## Crystals that contain germanium, volume per atom, density and lattice thermal conductivity at 300 K from calculation

The table lists the volume per atom, density and lattice thermal conductivity at 300 K of 6 crystals that contain germanium, calculated with r2SCAN in the unnamed plane-wave code.

```
crystal     structure  volume per atom (Å³)  density (g/cm³)  lattice thermal conductivity at 300 K (W/(m K))
Zn2SiGeSb4        I-4                 27.96             5.33                                             17.2
Ge3Sn           P-3m1                 25.81             5.41                                             23.3
Si3Ge5          P-43m                 21.67             4.28                                             67.8
ZnAu2GeTe4        I-4                 29.90             7.24                                              0.3
HfGe2SnO8         I-4                 10.34             7.63                                              7.1
Zr3Ge3N8         R-3m                 11.94             6.00                                              6.0
```

The data show a general trend of lattice thermal conductivity at 300 K falling with increasing density. Ge3Sn deviates from this trend: its density (5.41 g/cm³) exceeds that of Zn2SiGeSb4 (5.33 g/cm³), yet its lattice thermal conductivity at 300 K (23.3 W/(m K)) is higher than that of Zn2SiGeSb4 (17.2 W/(m K)).